The table below contains 7 crystals of the CsCl type, together with their Fermi velocity, lattice parameter a and maximum zone-centre phonon frequency without LO shift as calculated in VASP with PBE+D3(BJ).

```
crystal	mean Fermi velocity (×10⁵ m/s)	a (Å)	max. phonon at Γ, no LO shift (cm⁻¹)
MgAg	12.77	3.27	218.6
LiAg	9.02	3.08	353.9
LuAu	7.12	3.49	93.7
SrHg	6.35	3.94	91.8
SrCd	5.76	4.00	107.7
SrLi	4.91	4.16	240.8
SrMg	4.71	4.12	176.1
```

The Fermi velocity ranges from 4.71 ×10⁵ m/s for SrMg to 12.77 ×10⁵ m/s for MgAg. As a general tendency, the lattice parameter a is smaller where the Fermi velocity is higher. An exception is found in MgAg and LiAg: although the Fermi velocity of MgAg is higher (12.77 ×10⁵ m/s against 9.02 ×10⁵ m/s), its lattice parameter a is larger than that of LiAg (3.27 Å against 3.08 Å). Separating the 4 crystals that contain strontium from the rest gives a mean Fermi velocity of 5.43 ×10⁵ m/s for the former and 9.64 ×10⁵ m/s for the latter.